Calculated mean nearest-neighbour distance and work function of films that contain copper

For 17 films that contain copper, the table reports mean nearest-neighbour distance and work function as obtained from calculations with PBEsol. These calculations were carried out in VASP.

```
crystal,crystal structure,film,mean nearest-neighbour distance (Å),work function (eV)
Ca2CuO3(001),Immm,6.0 Å,2.08,2.708
NiCuSb2(11-20),P-3m1,14.2 Å,2.52,4.622
Co2Cu(11-20),CdI2 type,6.2 Å,2.35,4.543
CoCu(11-20),R-3m,6.1 Å,2.37,4.607
Cu2Ag(0001),–,"7 Å, Cu at the surface",2.65,4.628
ZnNi2Cu(110),Heusler,8.0 Å,2.42,4.881
Hf2Al3Cu(010),Cm,6.4 Å,2.61,4.471
Ni2Cu5(100),C2/m,8.2 Å,2.44,4.698
Al2Cu2Ir(0001),–,"10 Å, Ir at the surface",2.42,4.825
CsCoCuS2(100),I-4m2,5.7 Å,2.43,3.545
AlCu4(10-11),R-3m,9.0 Å,2.46,4.367
Li10Cd5Cu2Ag3(100),–,"11 Å, Cu at the surface",2.68,3.663
CuSe(110),–,"8 Å, Se at the surface",2.29,5.590
Al3Cu2(001),Immm,20.8 Å,2.63,4.210
Al4In2Cu3(110),–,"12 Å, In at the surface",2.48,4.310
NiCuTeSe(11-20),R3m,5.5 Å,2.41,4.557
Al3Ni2Cu(010),Cmmm,6.1 Å,2.46,4.711
```

The mean nearest-neighbour distance and the work function do not appear to be related in any clear way in these data.